Selected crystals of two elements: calculated density, mean nearest-neighbour distance and formation energy

Listed below are 12 crystals of two elements with their density, mean nearest-neighbour distance and formation energy. All values were computed with PET-OMat-S using UPET.

| crystal | density (g/cm³) | mean nearest-neighbour distance (Å) | formation energy (eV/atom) |
|---|---|---|---|
| TiGe (P2_13) | 6.069 | 2.637 | −0.4875 |
| TiPd (CsCl type) | 8.011 | 2.749 | −0.4820 |
| TaNi3 (Pmmn) | 12.067 | 2.532 | −0.3616 |
| Be2Ru (P6_3/mmc) | 6.902 | 2.266 | −0.3390 |
| Zr3Al (Cu3Au type) | 5.930 | 3.099 | −0.2983 |
| ScAg (CsCl type) | 6.249 | 2.977 | −0.2849 |
| InP (rock salt) | 5.704 | 2.769 | 0.0179 |
| CoPd (Pmmm) | 10.339 | 2.500 | 0.0269 |
| NiPd (P-6m2) | 10.339 | 2.546 | 0.0890 |
| IrRu2 (I4/mcm) | 14.403 | 2.394 | 0.3613 |
| CoOs (CsCl type) | 16.460 | 2.537 | 0.3775 |
| Li3Fe (Cu3Au type) | 2.055 | 2.798 | 0.3940 |

The mean nearest-neighbour distance is largest for Zr3Al and smallest for Be2Ru, at 3.099 Å and 2.266 Å respectively. A larger mean nearest-neighbour distance mostly goes with a lower density in these crystals. The trend does not hold for CoOs relative to Be2Ru: mean nearest-neighbour distance 2.537 Å against 2.266 Å, density 16.460 g/cm³ against 6.902 g/cm³. The crystal with the larger mean nearest-neighbour distance thus has the higher density. Similar mean nearest-neighbour distance does not imply similar density: NiPd and CoOs have values of mean nearest-neighbour distance of 2.546 Å and 2.537 Å, yet values of density of 10.339 g/cm³ and 16.460 g/cm³.